### Band gaps for crystals of space group Cmm2

This table holds calculated band gaps for 6 crystals of space group Cmm2. The method was PBEsol, and the program was FLEUR. The crystal structures were relaxed beforehand with PBE. The mean atomic mass was not computed in these runs. It is set by the composition.

```
crystal      mean atomic mass (u)  band gap (eV)
Nb3W4Mo                    138.75            0.0
ReMo                       141.08            0.0
BaZrAg2Te4                 119.34            1.2
Al3InSb2As2                 73.64            0.4
Cu2Ag2SO                    65.15            0.6
CdHg3Te2Se2                140.92            0.0
```

In most cases, where the mean atomic mass is higher, the band gap is smaller. The trend fails for BaZrAg2Te4 against Al3InSb2As2. Mean atomic mass: 119.34 u and 73.64 u. Band gap: 1.2 eV and 0.4 eV. The band gap of BaZrAg2Te4 is larger despite the higher mean atomic mass.